### Calculated density and longitudinal speed of sound across crystals that contain iron

Below are 6 crystals that contain iron. For each one the table gives the density and longitudinal speed of sound, as calculated with MACE-MPA-0 in MACE.

| crystal | structure | density (g/cm³) | longitudinal speed of sound (km/s) |
|---|---|---|---|
| Fe5Ni4 | I4/mmm | 8.2 | 5.451 |
| In2Fe9GeC3 | P-3m1 | 8.2 | 6.495 |
| AlFe2Mo | Heusler | 7.7 | 6.534 |
| V3FeSi4 | R3 | 5.3 | 6.575 |
| FeNiSi4 | R-3m | 4.7 | 6.579 |
| Al3FeO6 | R3 | 4.2 | 9.190 |

On the whole, longitudinal speed of sound and density pull in opposite directions here: where the longitudinal speed of sound is higher, the density is usually lower. Despite nearly matching longitudinal speed of sound (6.534 km/s for AlFe2Mo, 6.575 km/s for V3FeSi4), the two differ clearly in density, with 7.7 g/cm³ and 5.3 g/cm³.